## Results for crystals of three elements: band gap and effective hole mass

I ran LDA calculations in SIESTA for 8 crystals of three elements, and the table gives the resulting band gap and effective hole mass. Before these calculations, the structures were relaxed with a different method, rev-vdW-DF2. For clarity, the mean atomic mass is derived from the formula and is not a calculated result.

```
crystal,structure,band gap (eV),mean atomic mass (u),hole mass (mₑ)
GeSnO2,Cmc2_1,1.40,56,1.0
ScSbO3,P4mm,0.49,43,0.6
Al2PN,P-6m2,0.36,25,1.2
MgGeO2,Cm,1.35,32,1.8
MgSn5O6,P4mm,0.66,59,1.1
ScB7N8,Cmm2,1.54,15,2.0
Ni2BrCl3,C2/m,0.33,51,1.1
Ge4Se3S,Pm,0.71,70,0.5
```

At the upper end of the effective hole mass values is ScB7N8 with 2.0 mₑ. At the lower end is Ge4Se3S with 0.5 mₑ. On the whole, the effective hole mass runs against the mean atomic mass: where the mean atomic mass is higher, the effective hole mass is usually smaller. An exception is MgSn5O6: its mean atomic mass (59 u) is higher than that of ScSbO3 (43 u), yet its effective hole mass (1.1 mₑ) is larger than that of ScSbO3 (0.6 mₑ).